# Distance to the site's neighbours and change in volume per atom of point defects in crystals that contain phosphorus

The following table brings together 12 point defects in crystals that contain phosphorus, with distance to the site's neighbours and change in volume per atom for each, as calculated with SevenNet-l3i5 in the program SevenNet.

| crystal | crystal structure | defect | mean distance to neighbours (Å) | change in volume (%) |
|---|---|---|---|---|
| B4AsPN2 | P1 | 12.5% C | 1.52 | 0.4 |
| AlGaPN | Pmm2 | 25% Ge | 1.98 | 1.3 |
| ScAl2P3 | P-6m2 | C-doped, cell of 24 atoms | 2.27 | -3.7 |
| Al3AsP2 | P3m1 | Ge-doped, cell of 24 atoms | 2.41 | 0.2 |
| BP | wurtzite | 6.25% Sn | 2.43 | 4.3 |
| Al3Ga3As5P | P3m1 | Ge-doped, cell of 48 atoms | 2.45 | 0.2 |
| Al2SbP | P-4m2 | Si-doped, cell of 32 atoms | 2.49 | -1.5 |
| Nb2AsP | Cm | Ti-doped, cell of 24 atoms | 2.57 | -0.3 |
| AlIn2P3 | P-3m1 | Ga-doped, cell of 24 atoms | 2.60 | 0.3 |
| TaNbP2 | Imm2 | Zr-doped, cell of 36 atoms | 2.60 | 0.8 |
| TaNb3As2P2 | Pmm2 | 12.5% Si | 2.61 | -0.2 |
| MgCuP | Pnma | 12.5% Se | 2.74 | 1.9 |

In this set of crystals, the distance to the site's neighbours does not appear to depend in any clear way on the change in volume per atom.